For 9 crystals of space group P-43m I calculated the Debye temperature and entropy at 298 K with r2SCAN, using VASP 6.6.1, and the following table sets out the results.

| crystal | elastic Debye temperature (K) | entropy at 298 K (J/(K·mol of atoms)) |
|---|---|---|
| MgHg3Te4 | 146.02 | 50 |
| Mg3HgTe4 | 174.50 | 42 |
| Mg4Te3Se | 211.65 | 36 |
| Mg4TeSe3 | 243.97 | 33 |
| Cu3AsSe4 | 245.29 | 39 |
| Cu3PSe4 | 268.10 | 37 |
| Ga3BN4 | 773.29 | 13 |
| Si3GeC4 | 1030.54 | 10 |
| GaB3N4 | 1249.13 | 7 |

At one end of the range in Debye temperature stands GaB3N4 with 1249.13 K, at the other MgHg3Te4 with 146.02 K. On the whole, crystals with a higher Debye temperature have a lower entropy at 298 K, though the rule is not strict. Not every pair fits. For Cu3AsSe4 and Mg4Te3Se the Debye temperature is 245.29 K and 211.65 K, the entropy at 298 K 39 J/(K·mol of atoms) and 36 J/(K·mol of atoms), so Cu3AsSe4 has the higher entropy at 298 K in spite of its higher Debye temperature. Splitting the table into the 4 crystals that contain tellurium and the rest, I find mean values of Debye temperature of 194.03 K and 713.27 K.